## Crystals of space group R3 that contain oxygen: calculated formation energy, mean nearest-neighbour distance and transverse speed of sound

We consider 18 crystals of space group R3 that contain oxygen. Their formation energy, mean nearest-neighbour distance and transverse speed of sound were calculated at the MACE-MPA-0 level with MACE and are listed in the table. The mean atomic mass is given for reference and follows from the formula, not from the calculations.

| crystal | formation energy (eV/atom) | mean nearest-neighbour distance (Å) | mean atomic mass (u) | transverse speed of sound (km/s) |
|---|---|---|---|---|
| ZnCuPb2O6 | -1.01 | 2.0771 | 63.9 | 2.0 |
| CsLiBi2O6 | -1.16 | 2.2055 | 65.4 | 2.3 |
| RbLiBi2O6 | -1.21 | 2.1862 | 60.6 | 2.4 |
| KLiBi2O6 | -1.25 | 2.1775 | 56.0 | 2.4 |
| CsKSnH6O6 | -1.48 | 1.3137 | 26.2 | 1.4 |
| GaInBi2O6 | -1.51 | 2.1243 | 69.8 | 2.3 |
| ScRuBi2O6 | -1.78 | 2.1288 | 66.0 | 2.2 |
| TaNbAg2O6 | -2.04 | 2.0370 | 58.6 | 2.3 |
| ScGaBi2O6 | -2.09 | 2.0714 | 62.9 | 2.3 |
| TiZn2GeO6 | -2.09 | 1.9230 | 34.7 | 3.8 |
| Mg2NbGeO6 | -2.44 | 1.9741 | 31.0 | 3.7 |
| ScAl2Ga5O12 | -2.47 | 1.9308 | 32.0 | 4.1 |
| SrAl2SnO6 | -2.65 | 1.9730 | 35.6 | 3.9 |
| ScAlGa2O6 | -2.67 | 1.9375 | 30.7 | 4.1 |
| LaAl2GaO6 | -2.87 | 1.9748 | 35.9 | 3.8 |
| LaScAlGaO6 | -3.08 | 2.0004 | 37.7 | 3.9 |
| Y2ScAlO6 | -3.47 | 2.0307 | 34.6 | 4.0 |
| LuYSc2O6 | -3.69 | 2.1422 | 45.0 | 3.6 |

As a rule, though not without exceptions, the crystals with the higher formation energies show the lower transverse speeds of sound. An example that departs from the trend is ScAl2Ga5O12. Its formation energy of -2.47 eV/atom lies above the -3.69 eV/atom of LuYSc2O6, yet its transverse speed of sound is higher: 4.1 km/s against 3.6 km/s.